The table below covers 8 crystals of four elements and gives the mean nearest-neighbour distance and elastic constant C13 of each. PET-OMAD-S calculations in UPET 0.3.1 supply every value.

```json
[
  {"crystal": "GeSnTeSe (P4/mmm)", "mean nearest-neighbour distance (Å)": 2.95, "C13 (GPa)": 12},
  {"crystal": "MgZnCdTe3 (P6_3mc)", "mean nearest-neighbour distance (Å)": 2.71, "C13 (GPa)": 26},
  {"crystal": "Al4Bi2SbAs (P-42m)", "mean nearest-neighbour distance (Å)": 2.59, "C13 (GPa)": 37},
  {"crystal": "MgAg2SnS4 (I-42m)", "mean nearest-neighbour distance (Å)": 2.45, "C13 (GPa)": 50},
  {"crystal": "Y4GaPd4Bi (P4/m)", "mean nearest-neighbour distance (Å)": 2.81, "C13 (GPa)": 72},
  {"crystal": "Y2ScAlN4 (R3m)", "mean nearest-neighbour distance (Å)": 2.27, "C13 (GPa)": 87},
  {"crystal": "YSc3InN5 (I4mm)", "mean nearest-neighbour distance (Å)": 2.23, "C13 (GPa)": 104},
  {"crystal": "Hf4Ti2CN5 (P-3m1)", "mean nearest-neighbour distance (Å)": 2.20, "C13 (GPa)": 110}
]
```

Hf4Ti2CN5 has the highest elastic constant C13 in the table, at 110 GPa, and GeSnTeSe has the lowest, at 12 GPa. Crystals with a higher elastic constant C13 mostly have a smaller mean nearest-neighbour distance.

Y4GaPd4Bi and Al4Bi2SbAs run against this tendency: Y4GaPd4Bi has the higher elastic constant C13 (72 GPa against 37 GPa), yet its mean nearest-neighbour distance is larger (2.81 Å against 2.59 Å). For the 3 crystals that contain nitrogen, the elastic constant C13 averages 100 GPa, compared with 39 GPa for the rest. Whether all of these crystals can be made lies outside what these calculations show. Some are known only on paper.